The table lists the band gaps of 12 crystals that contain oxygen. The values were calculated with revPBE+D3(BJ) in CP2K 2026.2. The crystal structures had been relaxed with PBEsol before these calculations. The column for mean atomic mass is taken from the formula of each crystal. It is not a calculated result.

| crystal | structure | band gap (eV) | mean atomic mass (u) |
|---|---|---|---|
| K2HgO2 | I4/mmm | 2.3 | 62 |
| La4GaCuO8 | C2/m | 0.5 | 58 |
| In2O3 | Pbcn | 1.0 | 56 |
| GeTe2O6 | P2_1/c | 3.7 | 47 |
| Mg2Zn3CdO6 | R3 | 1.4 | 38 |
| Ga2O3 | C2/m | 2.3 | 37 |
| CdAl2O4 | spinel | 2.9 | 33 |
| SiGeS2O2 | C2 | 2.4 | 33 |
| SiGe3O8 | P-4m2 | 3.4 | 31 |
| SiGeO4 | F-43m | 4.2 | 27 |
| Si3GeO8 | P-4m2 | 4.8 | 24 |
| BPO4 | C2 | 3.7 | 18 |

The band gap of Si3GeO8 is 4.8 eV. This is the largest value in the table. The band gap of La4GaCuO8 is the smallest, at 0.5 eV. The band gap and the mean atomic mass tend to move in opposite directions. A larger band gap usually goes with a lower mean atomic mass. GeTe2O6 goes against this tendency when set beside SiGeS2O2. Its band gap is larger (3.7 eV against 2.4 eV). Its mean atomic mass is higher (47 u against 33 u). The table holds 5 crystals that contain germanium. The mean band gap is 3.7 eV for these and 2.0 eV for the rest.